Calculated values of work function and density of states near the Fermi level for films that contain aluminium

For 10 films that contain aluminium, the table gives the work function and density of states near the Fermi level as we calculate them with LDA, using GPAW 26.7.0. Before these calculations, PBE relaxes all crystal structures.

```
crystal         crystal structure                     film  work function (eV)  DOS within 0.2 eV of the Fermi level (states/eV per atom)
Al3Cu2(10-10)               P-3m1                   10.8 Å                 4.8                                                      0.378
Al4CuIr(100)                 I422                    9.1 Å                 4.4                                                      0.382
AlCu3(100)                   Pmmn                    8.5 Å                 4.9                                                      0.383
Al2Ga(001)                      –   9 Å, Al at the surface                 4.1                                                      0.431
Al2Tl3(0001)                    –  14 Å, Al at the surface                 4.1                                                      0.479
Al2CuRu(110)                 Cmme                    8.7 Å                 4.9                                                      0.521
AlGa2Co3(110)                   –  12 Å, Al at the surface                 5.1                                                      0.609
Al2Mo3Ge4(001)                  –  12 Å, Al at the surface                 3.6                                                      0.770
AlGaCo2(110)               P4/mmm                    6.1 Å                 5.0                                                      0.967
AlCo(11-20)                  R-3m                    6.8 Å                 4.3                                                      1.106
```

Of all entries, AlGa2Co3(110) shows the largest work function (5.1 eV) and Al2Mo3Ge4(001) the smallest work function (3.6 eV). For these crystals, the work function tells us little about the density of states near the Fermi level: the two show no clear relation.